### Table of mean nearest-neighbour distance, formation energy and density for crystals that contain molybdenum

This table gives calculated mean nearest-neighbour distance, formation energy and density for 16 crystals that contain molybdenum. The calculations used PBEsol and were run in VASP.

| crystal | structure | mean nearest-neighbour distance (Å) | formation energy (eV/atom) | density (g/cm³) |
|---|---|---|---|---|
| WMoTeO9 | P-3m1 | 1.892 | -1.674 | 5.60 |
| MoP2 | P6_3/mmc | 2.430 | 0.197 | 5.91 |
| NiPd2Mo2Si4 | P3m1 | 2.388 | -0.087 | 6.93 |
| TiMo | Cmme | 2.649 | -0.026 | 7.57 |
| CrMoC2 | P6_3/mmc | 2.075 | -0.043 | 7.76 |
| TiNbMo2N4 | Pmmm | 2.123 | -0.942 | 8.16 |
| Nb2MoCN2 | P3m1 | 2.187 | -0.928 | 8.47 |
| TaWMo4P6 | Pmm2 | 2.443 | -0.745 | 8.99 |
| CoCuMo2 | P3m1 | 2.552 | 0.302 | 9.77 |
| CoNiMo | I4mm | 2.493 | 0.050 | 9.94 |
| Cu7Mo6 | R-3m | 2.464 | 0.182 | 10.01 |
| AgMo | CsCl type | 2.750 | 0.940 | 10.57 |
| ReMo3 | Pm-3n | 2.556 | 0.006 | 12.86 |
| Ta5Mo3N8 | Amm2 | 2.176 | -0.950 | 13.22 |
| Ru6WMo | P-6m2 | 2.668 | -0.061 | 13.30 |
| W2Mo | I4/mmm | 2.726 | -0.008 | 16.45 |

At 2.750 Å, AgMo has the largest mean nearest-neighbour distance in the table, and WMoTeO9, at 1.892 Å, has the smallest. Across the table, the formation energy is usually higher where the mean nearest-neighbour distance is larger. Compared with MoP2, Ru6WMo has a larger mean nearest-neighbour distance (2.668 Å versus 2.430 Å) but a lower formation energy (-0.061 eV/atom versus 0.197 eV/atom), contrary to the general pattern.